We calculated the defect formation energy and density of states near the Fermi level of 14 point defects in crystals that contain silicon. The method was PBEsol, and the program was GPAW. The results fill the table below.

```
crystal,crystal structure,defect,defect formation energy (eV),DOS within 0.4 eV of the Fermi level (states/eV per atom)
CaMnSi,P4/nmm,"Si-on-Mn antisite, cell of 24 atoms",0.029,0.694
ZrTiSi4,P2/c,"Si vacancy (next to 5 Si, 1 Ti and 4 Zr), cell of 35 atoms",2.602,0.437
YPt2Si2,P4/nmm,"Si-on-Pt antisite (4-fold site), cell of 30 atoms",1.249,0.362
NbSiC2,P3m1,"Nb vacancy (site 1 of 3), cell of 47 atoms",4.481,0.359
CoNiSi4,R-3m,"Ni-on-Si antisite (10-fold site), cell of 24 atoms",1.163,0.349
NiSi2,fluorite,"Si interstitial, cell of 25 atoms",4.785,0.329
PtSi,Pnma,"Si interstitial, cell of 33 atoms",6.242,0.312
CoNi2Si6,P-3m1,"Ni-on-Si antisite (next to 1 Co and 3 Ni), cell of 36 atoms",0.454,0.271
Co3NiSi8,I4/mmm,"Co interstitial, cell of 25 atoms",-0.319,0.242
PdPtSi2,P2_1/m,"Si vacancy (site 1 of 2), cell of 31 atoms",1.059,0.231
CoNi3Si8,Pmmm,"Co-on-Ni antisite (site 1 of 2), cell of 24 atoms",-0.607,0.167
WSi2,Immm,"W vacancy, −0.5% biaxial strain in the (100) plane, cell of 26 atoms",2.034,0.164
Si2GeC,Cm,"Si-on-C antisite (site 3 of 3), cell of 24 atoms",0.420,0.135
Si5C,Imm2,"C-on-Si antisite (next to 2 C), cell of 30 atoms",2.545,0.110
```

The Si interstitial in PtSi has the highest defect formation energy in the table, at 6.242 eV. The Co-on-Ni antisite in CoNi3Si8 has the lowest, at -0.607 eV. The defect formation energy and the density of states near the Fermi level show no clear link in this table. Group the crystals by whether they contain cobalt. The 4 that do have a mean defect formation energy of 0.173 eV. The others have 2.545 eV.